### Single layers that contain chlorine: energy above the bulk and mean nearest-neighbour distance

Calculated values of the energy above the bulk and mean nearest-neighbour distance follow for 9 single layers that contain chlorine. The method is MACE-MPA-0+D3(BJ), and the program is MACE.

| crystal | energy above the bulk (J/m²) | mean nearest-neighbour distance (Å) |
|---|---|---|
| Bi4AsTe4Cl | 0.43 | 3.038 |
| Ag4I2BrCl | 0.29 | 2.752 |
| CdCl2 | 0.19 | 2.675 |
| ZnCd3Cl8 | 0.20 | 2.591 |
| MgCdCl4 | 0.21 | 2.551 |
| ZnCdCl4 | 0.21 | 2.527 |
| ZrTiP2Cl2 | 0.32 | 2.495 |
| Re3S4Cl | 0.54 | 2.376 |
| BeCl2 | 0.20 | 2.259 |

For these crystals, the energy above the bulk gives no clear indication of the mean nearest-neighbour distance.